Below are the work function and density of states near the Fermi level of 6 films that contain platinum. All values come from PBE calculations run in GPAW.

| crystal | crystal structure | film | work function (eV) | DOS within 0.2 eV of the Fermi level (states/eV per atom) |
|---|---|---|---|---|
| Au5Pt(100) | C2/m | 7.1 Å | 4.89 | 0.420 |
| PdPtSiGe(100) | Pmn2_1 | 3.6 Å | 4.74 | 0.586 |
| CoPtO2(11-20) | R-3m | 5.7 Å | 4.89 | 0.631 |
| Al3NiPt(11-20) | P3m1 | 4.1 Å | 4.71 | 0.524 |
| PtTe2(10-10) | – | 10 Å, Te at the surface | 4.85 | 0.483 |
| Al3Pt4Si(001) | – | 10 Å, Si at the surface | 4.74 | 0.368 |

Sorting the crystals by work function reveals no clear pattern in the density of states near the Fermi level.